We calculate the density, bulk modulus and lattice parameter b of 8 crystals of space group Pm that contain tellurium with rVV10 in the unnamed code, and the following table reports the results.

| crystal | density (g/cm³) | bulk modulus (GPa) | b (Å) |
|---|---|---|---|
| InBiTeS2 | 6.070 | 34 | 4.059 |
| BiSb3Te6 | 6.411 | 34 | 4.414 |
| AsP3Te6 | 5.399 | 30 | 4.063 |
| Ge4TeSeS2 | 4.633 | 28 | 3.917 |
| Ge2Sn2TeSe2S | 5.296 | 28 | 4.121 |
| GeSnTeSe | 5.583 | 26 | 4.230 |
| Pb4TeSeS2 | 7.380 | 37 | 4.402 |
| Sn4TeSeS2 | 5.319 | 28 | 4.213 |

The table shows a general tendency for the bulk modulus to rise as the density rises. GeSnTeSe and Ge4TeSeS2 depart from the trend. With a density of 5.583 g/cm³, GeSnTeSe exceeds Ge4TeSeS2 (4.633 g/cm³), yet the bulk modulus of GeSnTeSe, 26 GPa, is lower than that of Ge4TeSeS2, 28 GPa.

A mean density of 5.171 g/cm³ characterizes the 3 crystals that contain germanium, compared with 6.116 g/cm³ for the others. In the series Ge4TeSeS2 4.633 g/cm³, Sn4TeSeS2 5.319 g/cm³, Pb4TeSeS2 7.380 g/cm³, one element descends its group and the density climbs with every substitution. Pb4TeSeS2 shows the highest density in the table (7.380 g/cm³), while Ge4TeSeS2 shows the lowest (4.633 g/cm³).